Calculated mean nearest-neighbour distance and formation energy for crystals of four elements

Calculated values of mean nearest-neighbour distance and formation energy are given for 17 crystals of four elements. The calculations used PBEsol in Quantum ESPRESSO. The mean atomic mass is fixed by the formula and does not depend on the calculations.

```
crystal       structure  mean atomic mass (u)  mean nearest-neighbour distance (Å)  formation energy (eV/atom)
Ba3Zr2Nb2O12       R-3m                 51.17                                 2.15                       -3.16
K3TaNb2O9            Cm                 41.87                                 2.09                       -2.66
TiAlWSn3             Cc                102.47                                 2.75                       -0.06
TiNbAlC            P3m1                 44.94                                 2.31                       -0.69
Al8Ni5Cu2Ir        Cmmm                 51.79                                 2.50                       -0.58
AlGaIn2Se6        P-6m2                 80.02                                 2.57                       -0.46
BaSnSO2          P4/mmm                 64.02                                 2.36                       -1.66
MgHgNF             P3m1                 64.47                                 2.00                       -0.78
Ti4FeCoIr2         R-3m                 86.34                                 2.61                       -0.65
HfTi2CN2           P3m1                 52.37                                 2.15                       -1.61
SrSnPCl             R3m                 68.19                                 2.79                       -1.22
TaNbTe5Se3           P1                114.88                                 2.74                       -0.39
Hf2TiGeO8            P2                 50.46                                 1.93                       -2.99
LaYRu4Si4          Cmmm                 74.44                                 2.53                       -0.91
Sc3Cu2AuSi3        Amm2                 60.35                                 2.53                       -0.77
Ba3Mn2RuO9          R3m                 51.13                                 2.10                       -2.19
TaW2CN2            P3m1                 98.11                                 2.18                       -0.58
```

On the whole, the mean atomic mass rises with the mean nearest-neighbour distance. TiNbAlC and MgHgNF run against this: TiNbAlC has the larger mean nearest-neighbour distance (2.31 Å against 2.00 Å), yet its mean atomic mass is lower, 44.94 u against 64.47 u.